In a series of VASP 6.6.1 calculations with PBE, the formation energy, density of states near the Fermi level and mean nearest-neighbour distance were determined for 10 crystals of space group Pmm2, and the table summarizes the outcome. The mean atomic mass is included for comparison. It follows from the formula and is not an outcome of the calculations.

| crystal | formation energy (eV/atom) | mean atomic mass (u) | DOS within 0.2 eV of the Fermi level (states/eV per atom) | mean nearest-neighbour distance (Å) |
|---|---|---|---|---|
| KTiSO | -1.668 | 33.8 | 0.5 | 2.235 |
| BaLaAl2Ge2 | -0.548 | 79.2 | 0.4 | 2.802 |
| PtIrW2 | -0.284 | 188.7 | 0.5 | 2.756 |
| NbW2MoC4 | -0.197 | 75.6 | 0.4 | 2.196 |
| Zr4Hf3Ge | -0.101 | 121.6 | 1.0 | 3.045 |
| TiMo | -0.083 | 71.9 | 1.1 | 2.686 |
| InCdAg2 | -0.035 | 110.7 | 0.3 | 2.988 |
| CuAuSnBi | -0.023 | 147.1 | 0.4 | 2.722 |
| GaInAsN | 0.029 | 68.4 | 0.2 | 2.206 |
| LiZrNbCu | 0.191 | 63.7 | 0.8 | 2.639 |

The calculated mean nearest-neighbour distance reaches its largest value for Zr4Hf3Ge, namely 3.045 Å, and its smallest for NbW2MoC4, namely 2.196 Å. As a rule, though not without exceptions, the crystals with a larger mean nearest-neighbour distance are also those with a higher mean atomic mass. Not all crystals follow the trend, as LiZrNbCu and NbW2MoC4 show. The mean nearest-neighbour distance is larger for LiZrNbCu (2.639 Å versus 2.196 Å), but the mean atomic mass of LiZrNbCu, 63.7 u, is lower than that of NbW2MoC4, 75.6 u. These results say nothing about whether all of the crystals can be made, and some of them have so far existed only on paper.